The following table contains calculated density of states near the Fermi level and change in volume per atom for 13 point defects in crystals that contain silicon. The calculations were done with PBE in VASP 6.6.1.

```
crystal	crystal structure	defect	DOS within 0.4 eV of the Fermi level (states/eV per atom)	change in volume (%)
Si3C	P-4m2	O-doped, cell of 32 atoms	0.10	1.0
Si5GeC4	Cm	P-doped, cell of 30 atoms	0.14	-0.5
Si4Ge2SnC3	Cm	11.1% B	0.18	1.5
PtIrSi2	P2_1/m	12.5% Ga	0.19	0.9
NiIrSi2	Pmn2_1	12.5% Pt	0.21	1.3
WSi2	I4/mmm	20% V	0.23	-1.2
TaSiC2	P6_3mc	12.5% N	0.30	-0.9
TiSi2	Cmcm	12.5% Ge	0.30	1.8
SrAuSi3	I4mm	Pd-doped, cell of 25 atoms	0.31	-0.9
LaIrSi3	I4mm	Sr-doped, cell of 25 atoms	0.31	0.2
BaIn4Si3	P4/mmm	16.7% As	0.45	1.7
Zr3Ti4PdSi8	Pm	12.5% Sc	0.55	1.1
LaTiSi2	Pmc2_1	25% Nb	0.75	-0.1
```

In this table I see no clear relation between the change in volume per atom and the density of states near the Fermi level. The change in volume per atom ranges from -1.2 % for WSi2 with 20% V to 1.8 % for TiSi2 with 12.5% Ge.